We calculate the shear modulus, Poisson's ratio and maximum zone-centre phonon frequency without LO shift of 17 crystals that contain antimony. We use PET-MAD-S 1.6+D3(BJ) and run the calculations in UPET 0.3.1. The table below shows the results. The column of mean atomic mass needs no calculation. The formula determines it.

| crystal | structure | mean atomic mass (u) | shear modulus (GPa) | Poisson's ratio | max. phonon at Γ, no LO shift (cm⁻¹) |
|---|---|---|---|---|---|
| V2AuSbO7 | C2 | 48 | 23.5 | 0.23 | 960 |
| Al5SbAs3P | R3m | 51 | 37.6 | 0.27 | 433 |
| BiSbN2F2 | C2/c | 66 | 40.1 | 0.27 | 712 |
| In4SbP3 | Amm2 | 84 | 25.8 | 0.31 | 313 |
| Sb4Te3S3 | C2/m | 97 | 17.6 | 0.25 | 245 |
| Ga7InSb8 | P3m1 | 99 | 28.8 | 0.26 | 228 |
| Sb2SeSI2 | Pmn2_1 | 101 | 11.1 | 0.27 | 318 |
| BiSb3Te3S3 | Cm | 105 | 9.6 | 0.32 | 313 |
| Sb6Te4Se4S | Cm | 106 | 18.4 | 0.25 | 194 |
| Bi2Sb2Te3S3 | Cm | 114 | 17.0 | 0.25 | 245 |
| BiSb3Te2Se4 | Pm | 115 | 18.8 | 0.27 | 202 |
| InSb3Te4Se2 | Pm | 115 | 17.0 | 0.27 | 187 |
| Sb2Te2Se | C2/m | 116 | 17.8 | 0.26 | 191 |
| SbAsI6 | R3 | 120 | 8.8 | 0.22 | 185 |
| In2BiSbTe6 | Cm | 133 | 13.2 | 0.32 | 173 |
| BiSbI6 | R3 | 137 | 7.2 | 0.24 | 154 |
| Bi3SbTe3Se3 | Pm | 137 | 17.3 | 0.27 | 181 |

The maximum zone-centre phonon frequency without LO shift of V2AuSbO7 is 960 cm⁻¹. This is the highest value here. The lowest value belongs to BiSbI6, at 154 cm⁻¹. The table shows a trend. The maximum zone-centre phonon frequency without LO shift is usually lower in crystals whose mean atomic mass is higher. Sb4Te3S3 has a mean atomic mass of 97 u and a maximum zone-centre phonon frequency without LO shift of 245 cm⁻¹. Sb2SeSI2 has a higher mean atomic mass, 101 u. Its maximum zone-centre phonon frequency without LO shift, 318 cm⁻¹, is nonetheless higher. This pair goes against the trend. The 9 crystals that contain tellurium have a mean maximum zone-centre phonon frequency without LO shift of 215 cm⁻¹. The others have a mean of 413 cm⁻¹.